### A survey of formation energy, Poisson's ratio and lattice parameter c in crystals with the wurtzite structure

All entries in the table below, the formation energy, Poisson's ratio and lattice parameter c of 9 crystals with the wurtzite structure, are results of calculations with PET-OMat-S+D3(BJ) performed in UPET 0.3.1.

| crystal | formation energy (eV/atom) | Poisson's ratio | c (Å) |
|---|---|---|---|
| CdS | −0.69 | 0.3758 | 6.7545 |
| CdTe | −0.35 | 0.3633 | 7.5508 |
| ZnTe | −0.39 | 0.3182 | 7.0602 |
| ZnSe | −0.65 | 0.3091 | 6.5645 |
| InN | −0.05 | 0.3079 | 5.7517 |
| InSb | −0.03 | 0.3064 | 7.5862 |
| AlN | −1.56 | 0.2393 | 4.9718 |
| GaN | −0.62 | 0.2284 | 5.2054 |
| BN | −1.35 | 0.1181 | 4.2018 |

Of the crystals in the table, InSb has the highest formation energy, at −0.03 eV/atom, and AlN the lowest, at −1.56 eV/atom. The formation energy and the lattice parameter c broadly go together: where the formation energy is higher, the lattice parameter c is usually larger as well.

Compare InN with CdS. Although InN has the higher formation energy (−0.05 eV/atom versus −0.69 eV/atom), its lattice parameter c of 5.7517 Å is smaller than that of CdS, which is 6.7545 Å. If we separate out the 4 crystals that contain nitrogen, their mean formation energy comes to −0.90 eV/atom, while the rest average −0.42 eV/atom. Along BN −1.35 eV/atom, AlN −1.56 eV/atom, GaN −0.62 eV/atom, InN −0.05 eV/atom, in which one element descends its group of the periodic table, the formation energy moves up and down rather than in one direction.